For 13 films with (100) faces, the ionisation energy and electron affinity were calculated with PBE using PySCF, and the results are given below. The crystal structures were relaxed beforehand with a different method, PBEsol.

```
crystal	crystal structure	film	ionisation energy (eV)	electron affinity (eV)
Al6SbAs2P3(100)	C2	6.0 Å	5.325	5.258
Bi2Se3(100)	Pnma	17.5 Å	5.345	4.374
In2PN(100)	Pmn2_1	7.6 Å	5.259	4.380
In3SbP2(100)	Imm2	8.6 Å	5.022	3.858
Pb2SeS(100)	Pmn2_1	8.6 Å	4.435	3.422
Al4BSb5(100)	Imm2	8.4 Å	4.803	4.294
Al3In2As5(100)	I-4m2	8.3 Å	4.998	3.964
SnPb2TeSe2(100)	Imm2	8.7 Å	4.325	3.806
Al5Sb3As2(100)	I-4m2	8.5 Å	4.816	4.104
Ba2CdAs2(100)	Cmc2_1	6.8 Å	3.362	2.689
ScAlAsP(100)	Pmn2_1	6.1 Å	4.847	3.960
Pb3TeSeS(100)	I4mm	6.5 Å	4.376	3.938
IrSbTe(100)	Pca2_1	9.6 Å	4.771	4.656
```

The highest ionisation energy in the table belongs to Bi2Se3(100) (5.345 eV), the lowest to Ba2CdAs2(100) (3.362 eV). Crystals with a larger electron affinity mostly have a higher ionisation energy as well, though not without exception. Against this tendency, IrSbTe(100) combines a larger electron affinity than In3SbP2(100) (4.656 eV against 3.858 eV) with an ionisation energy that is lower (4.771 eV against 5.022 eV). Averaged over the 4 crystals that contain phosphorus, the ionisation energy is 5.113 eV, compared with 4.581 eV for the rest.